With PET-OMat-S+D3(BJ) in UPET, the density and lattice parameter a were calculated for 11 crystals of space group P-31m. The table collects the results.

```
crystal,density (g/cm³),a (Å)
CaSb2O6,5.19,5.29
SrSb2O6,5.37,5.33
Sc6GaIn2N9,5.63,5.54
ZrPt2S6,6.09,6.00
ZrHf2Se6,7.00,6.46
Zr2HfSe6,6.33,6.47
AsI3,5.12,7.06
ScI3,4.75,7.12
MgSn2Br6,4.40,7.16
MgSn2I3Br3,4.72,7.38
YI3,4.69,7.44
```

The highest density in the table belongs to ZrHf2Se6, at 7.00 g/cm³, and the lowest to MgSn2Br6, at 4.40 g/cm³. Across the table, a lower density is mostly found in crystals whose lattice parameter a is larger. Against this tendency, ZrHf2Se6 has a larger lattice parameter a than CaSb2O6 (6.46 Å against 5.29 Å) but a higher density (7.00 g/cm³ against 5.19 g/cm³). With a lattice parameter a of 6.47 Å against 5.33 Å for SrSb2O6, Zr2HfSe6 has the larger lattice parameter a of the two. Here too the tendency fails, since the density of Zr2HfSe6 (6.33 g/cm³) is higher than that of SrSb2O6 (5.37 g/cm³). Averaged over the 3 crystals that contain zirconium, the density is 6.47 g/cm³, against 4.98 g/cm³ for the rest.